**Calculated band gap, volume per atom and maximum zone-centre phonon frequency without LO shift of crystals that contain phosphorus**

Here the calculated band gap, volume per atom and maximum zone-centre phonon frequency without LO shift are shown for 9 crystals that contain phosphorus. The values come from LDA calculations carried out in the unnamed code. Unlike the other columns, the mean atomic mass needs no calculation, since it is fixed by the formula alone. With LDA, calculated band gaps tend to be smaller than the measured values.

| crystal | structure | band gap (eV) | volume per atom (Å³) | max. phonon at Γ, no LO shift (cm⁻¹) | mean atomic mass (u) |
|---|---|---|---|---|---|
| Ta2AsP | Imm2 | 0.0 | 15.92 | 390.6 | 116.9 |
| In3AsP2 | P3m1 | 0.2 | 25.57 | 328.0 | 80.2 |
| Ru2PS2Br | P2_1 | 0.0 | 15.49 | 463.9 | 62.9 |
| EuRu4P12 | Im-3 | 0.0 | 14.90 | 436.7 | 54.6 |
| LaRu4P12 | Im-3 | 0.0 | 15.00 | 437.2 | 53.8 |
| AlInP2 | P-4m2 | 1.5 | 22.22 | 420.1 | 50.9 |
| WP2O6 | Cmce | 0.0 | 13.39 | 1044.1 | 38.0 |
| P2SeO2 | I4/mmm | 0.0 | 11.95 | 493.2 | 34.6 |
| BP | Fmm2 | 0.0 | 15.96 | 983.5 | 20.9 |

Across most of the table, the crystals with a higher maximum zone-centre phonon frequency without LO shift are the ones with a lower mean atomic mass. One exception is Ru2PS2Br compared with AlInP2: its maximum zone-centre phonon frequency without LO shift is higher, 463.9 cm⁻¹ against 420.1 cm⁻¹, but its mean atomic mass of 62.9 u is higher than the 50.9 u of AlInP2.